## Density, formation energy, basal-plane lattice thermal conductivity at 300 K and lattice parameter a for a set of crystals of space group P-4m2 that contain sulfur

The density, formation energy, basal-plane lattice thermal conductivity at 300 K and lattice parameter a listed here for 6 crystals of space group P-4m2 that contain sulfur are calculated values. We obtained them with PET-OMAD-S in UPET 0.3.1.

\begin{tabular}{lrrrr}
\hline
crystal & density (g/cm³) & formation energy (eV/atom) & basal-plane lattice thermal conductivity at 300 K (W/(m K)) & a (Å) \\
\hline
Mg3HgS4 & 3.60 & -1.11 & 4.47 & 4.050 \\
ZnBeS2 & 3.47 & -0.95 & 34.54 & 3.586 \\
CdZnS2 & 4.60 & -0.72 & 16.33 & 3.931 \\
Zn3HgS4 & 5.29 & -0.66 & 4.90 & 3.857 \\
Cd3HgS4 & 5.56 & -0.52 & 3.16 & 4.132 \\
CuInS2 & 4.85 & -0.51 & 9.59 & 3.910 \\
\hline
\end{tabular}

As a rule, the lattice parameter a is smaller where the basal-plane lattice thermal conductivity at 300 K is higher. This is a tendency, not a strict law. CdZnS2 and Zn3HgS4 go against this tendency. CdZnS2 has the higher basal-plane lattice thermal conductivity at 300 K of the two (16.33 W/(m K) against 4.90 W/(m K)), yet its lattice parameter a (3.931 Å) is larger than that of Zn3HgS4 (3.857 Å). On average, the lattice parameter a is 3.791 Å for the 3 crystals that contain zinc, and 4.031 Å for the rest.